# Calculated formation energy and volume per atom of crystals of space group Pmn2_1

For 10 crystals of space group Pmn2_1, the table gives the formation energy and volume per atom as calculated with PET-OMat-S. The calculations were run in UPET. The mean atomic mass is taken from the formula of each crystal and does not come from the calculations.

```
crystal	formation energy (eV/atom)	mean atomic mass (u)	volume per atom (Å³)
Ti2Ag2SiGe	-0.2686	69	16.5
TiNiGe2	-0.3235	63	15.0
PdPtSi2	-0.6057	89	15.2
VWC	-0.3355	82	11.8
Cu2ZnSnS4	-0.4614	55	20.3
FeTeS	-0.2738	72	17.4
HfNiGe2	-0.3590	96	16.3
TiPdGe2	-0.3777	75	16.4
AuPdGe2	-0.1916	112	18.0
ZrNiGe2	-0.4485	74	16.6
```

The values in the table do not show any clear tendency linking the volume per atom with the mean atomic mass. The series TiNiGe2 15.0 Å³, ZrNiGe2 16.6 Å³, HfNiGe2 16.3 Å³ differs only in one element, taken further down the same group each time. Along it, the volume per atom does not change in one direction throughout.